## Effective hole mass, band gap and mean nearest-neighbour distance of crystals that contain copper

The table below lists the effective hole mass, band gap and mean nearest-neighbour distance of 9 crystals that contain copper. All values were calculated with r2SCAN using VASP 6.6.1.

| crystal | structure | hole mass (mₑ) | band gap (eV) | mean nearest-neighbour distance (Å) |
|---|---|---|---|---|
| AlCuMo2O8 | P2 | 1.58 | 0.6 | 1.8562 |
| KCu2BN2 | I4/mmm | 1.26 | 0.5 | 1.8675 |
| CuSiPS | R3m | 0.51 | 0.4 | 2.1585 |
| VCu3SeS3 | R3m | 0.69 | 1.1 | 2.2476 |
| CdCu2SnS4 | I-42m | 0.21 | 0.3 | 2.3567 |
| CuInS2 | P-4m2 | 0.24 | 0.3 | 2.3570 |
| Sc4Cu4Se7S | Imm2 | 1.21 | 1.4 | 2.4319 |
| K3Cu3As2 | R-3m | 0.91 | 1.5 | 2.7520 |
| Cs3CuS | P6_3/mmc | 3.42 | 1.9 | 3.4677 |

There is a tendency in the table for the effective hole mass to be larger where the band gap is larger. K3Cu3As2 and AlCuMo2O8 are one example that goes against this tendency. K3Cu3As2 has the larger band gap (1.5 eV against 0.6 eV), but its effective hole mass is smaller: 0.91 mₑ against 1.58 mₑ.

These results do not establish that each crystal can be made. A few of them exist only as entries on paper.